The table lists the change in volume per atom, density of states near the Fermi level and distance to the site's neighbours of 12 point defects in crystals that contain magnesium, calculated with PBE in Quantum ESPRESSO.

```json
[
  {"crystal": "MgZn", "crystal structure": "P6_3/mmc", "defect": "16.7% Al", "change in volume (%)": 1.756, "DOS within 0.4 eV of the Fermi level (states/eV per atom)": 0.35, "mean distance to neighbours (Å)": 2.72},
  {"crystal": "Mg2Sc", "crystal structure": "I4_1/amd", "defect": "12.5% In", "change in volume (%)": 0.445, "DOS within 0.4 eV of the Fermi level (states/eV per atom)": 0.96, "mean distance to neighbours (Å)": 3.37},
  {"crystal": "Ca2LiMg", "crystal structure": "Heusler", "defect": "Ag-doped, cell of 32 atoms", "change in volume (%)": -1.317, "DOS within 0.4 eV of the Fermi level (states/eV per atom)": 0.90, "mean distance to neighbours (Å)": 3.32},
  {"crystal": "MgAl", "crystal structure": "R-3m", "defect": "Ge-doped, cell of 32 atoms", "change in volume (%)": 0.080, "DOS within 0.4 eV of the Fermi level (states/eV per atom)": 0.43, "mean distance to neighbours (Å)": 3.04},
  {"crystal": "MgZrCu2C2", "crystal structure": "P4/mmm", "defect": "12.5% N", "change in volume (%)": -0.772, "DOS within 0.4 eV of the Fermi level (states/eV per atom)": 0.45, "mean distance to neighbours (Å)": 1.90},
  {"crystal": "Ba2MgReO6", "crystal structure": "Fm-3m", "defect": "16.7% N", "change in volume (%)": 1.349, "DOS within 0.4 eV of the Fermi level (states/eV per atom)": 0.00, "mean distance to neighbours (Å)": 2.07},
  {"crystal": "MgAu", "crystal structure": "CsCl type", "defect": "Pd-doped, cell of 32 atoms", "change in volume (%)": -0.735, "DOS within 0.4 eV of the Fermi level (states/eV per atom)": 0.28, "mean distance to neighbours (Å)": 2.83},
  {"crystal": "MgCu2Sn", "crystal structure": "P6_3/mmc", "defect": "Pb-doped, cell of 24 atoms", "change in volume (%)": 1.426, "DOS within 0.4 eV of the Fermi level (states/eV per atom)": 0.29, "mean distance to neighbours (Å)": 3.05},
  {"crystal": "MgCd", "crystal structure": "P3m1", "defect": "16.7% Li", "change in volume (%)": -1.465, "DOS within 0.4 eV of the Fermi level (states/eV per atom)": 0.35, "mean distance to neighbours (Å)": 3.11},
  {"crystal": "Ca2Mg3Si", "crystal structure": "R-3m", "defect": "Sb-doped, cell of 24 atoms", "change in volume (%)": 2.130, "DOS within 0.4 eV of the Fermi level (states/eV per atom)": 0.61, "mean distance to neighbours (Å)": 3.15},
  {"crystal": "SrMg2", "crystal structure": "P6_3/mmc", "defect": "25% Zr", "change in volume (%)": -8.736, "DOS within 0.4 eV of the Fermi level (states/eV per atom)": 0.94, "mean distance to neighbours (Å)": 3.63},
  {"crystal": "Mg2Zn2AgAu", "crystal structure": "P-6m2", "defect": "Al-doped, cell of 36 atoms", "change in volume (%)": 0.587, "DOS within 0.4 eV of the Fermi level (states/eV per atom)": 0.27, "mean distance to neighbours (Å)": 2.57}
]
```

In most cases, the larger the distance to the site's neighbours, the higher the density of states near the Fermi level. Pd-doped MgAu runs against this trend: its distance to the site's neighbours is larger than that of MgZrCu2C2 with 12.5% N (2.83 Å against 1.90 Å), yet its density of states near the Fermi level is lower (0.28 states/eV per atom against 0.45 states/eV per atom). The density of states near the Fermi level is highest for Mg2Sc with 12.5% In, at 0.96 states/eV per atom, and lowest for Ba2MgReO6 with 16.7% N, at 0.00 states/eV per atom.